The table lists the outward shift of the neighbours and maximum shift of a host atom of 9 point defects in crystals that contain silicon, calculated with MACE-MPA-0 in MACE 0.3.16.

```
crystal   crystal structure                                                                         defect  mean outward shift of neighbours (Å)  max. shift of a host atom (Å)
Si7Ge2C3                 Cm                               Ge-on-C antisite (site 1 of 3), cell of 36 atoms                                 0.276                          0.426
MoSi4C5                P3m1                              Mo-on-Si antisite (site 2 of 4), cell of 40 atoms                                 0.099                          0.125
Si3GeO8                P2/m                              Ge-on-Si antisite (site 2 of 2), cell of 72 atoms                                 0.077                          0.088
MoSi2                  Fmmm  Si-on-Mo antisite, +0.75% biaxial strain in the (110) plane, cell of 27 atoms                                 0.058                          0.081
SiGe                   R-3m                                            Si-on-Ge antisite, cell of 52 atoms                                -0.037                          0.039
TiSi                   Cmmm                                            Si-on-Ti antisite, cell of 32 atoms                                -0.042                          0.194
NbSi2C3               I-4m2                            C vacancy (next to 2 Nb and 2 Si), cell of 29 atoms                                -0.129                          0.244
MoSi3C4                P3m1                                      C vacancy (site 3 of 4), cell of 31 atoms                                -0.208                          0.232
Si                     Cmcm                                     Si vacancy (site 2 of 3), cell of 59 atoms                                -0.301                          0.408
```

The values gave no indication of a clear link between the outward shift of the neighbours and the maximum shift of a host atom. A mean outward shift of the neighbours of 0.105 Å was found for the 3 crystals that contain germanium, and one of -0.087 Å for the rest.